## Calculated density, bulk modulus and Debye temperature of crystals of space group C2

Calculations with SevenNet-l3i5, run in SevenNet 0.13.0, supplied the density, bulk modulus and Debye temperature of the 9 crystals of space group C2 collected in the table below.

| crystal | density (g/cm³) | bulk modulus (GPa) | elastic Debye temperature (K) |
|---|---|---|---|
| TaNbCN | 10.938 | 321.10 | 528 |
| HfSi2Ge2Sn3O16 | 6.589 | 181.40 | 417 |
| Zr3Ge3N8 | 5.490 | 144.05 | 457 |
| LaScSi2O7 | 4.062 | 131.76 | 523 |
| Li4ZrTiO6 | 3.756 | 108.74 | 617 |
| Si2CO6 | 2.814 | 72.36 | 689 |
| Zn2Ge2AsP3 | 4.340 | 69.21 | 307 |
| Zn4Si3GeAs8 | 4.634 | 58.94 | 250 |
| Si2GeSnO8 | 3.193 | 14.08 | 336 |

In most cases, the crystals with the higher density are also the ones with the higher bulk modulus. Not every crystal follows suit. Although Zn4Si3GeAs8 exceeds Li4ZrTiO6 in density, with 4.634 g/cm³ against 3.756 g/cm³, its bulk modulus of 58.94 GPa is lower than that of Li4ZrTiO6, which is 108.74 GPa. Si2GeSnO8 has the lowest bulk modulus in the table (14.08 GPa), and TaNbCN the highest (321.10 GPa).